### Data on films with (001) faces: surface energy and minimum direct gap

The values in this table are calculated surface energy and minimum direct gap for 13 films with (001) faces, obtained with r2SCAN as implemented in GPAW.

| crystal | crystal structure | film | surface energy (J/m²) | minimum direct gap (eV) |
|---|---|---|---|---|
| MgInBr3(001) | Pnma | 7.6 Å | 0.073 | 3.640 |
| Cs2Se(001) | Pnma | 21.4 Å | 0.191 | 2.155 |
| PbTe(001) | rock salt | 19.3 Å | 0.202 | 1.286 |
| RbBSe3(001) | P2_1/c | 5.9 Å | 0.225 | 1.904 |
| PbSe(001) | rock salt | 15.6 Å | 0.244 | 0.989 |
| NaH(001) | rock salt | 16.8 Å | 0.246 | 4.390 |
| SrTe(001) | rock salt | 13.4 Å | 0.330 | 2.312 |
| CaSO4(001) | Cmcm | 7.0 Å | 0.421 | 6.882 |
| NaMgF3(001) | Pnma | 5.3 Å | 0.732 | 6.559 |
| TiO2(001) | Pnma | 13.5 Å | 0.861 | 3.131 |
| YN(001) | rock salt | 22.1 Å | 1.142 | 0.561 |
| HfSnO4(001) | P2_1/c | 10.7 Å | 1.614 | 3.060 |
| SiGeO4(001) | P2_1/c | 7.0 Å | 1.888 | 3.670 |

The highest surface energy in the table belongs to SiGeO4(001), at 1.888 J/m², and the lowest to MgInBr3(001), at 0.073 J/m². Here the surface energy shows no consistent relation to the minimum direct gap. Of the crystals, 4 contain oxygen. Their mean surface energy is 1.196 J/m², compared with 0.376 J/m² for the remainder. At nearly equal minimum direct gap, 3.640 eV for MgInBr3(001) and 3.670 eV for SiGeO4(001), the two crystals differ clearly in surface energy, with 0.073 J/m² and 1.888 J/m².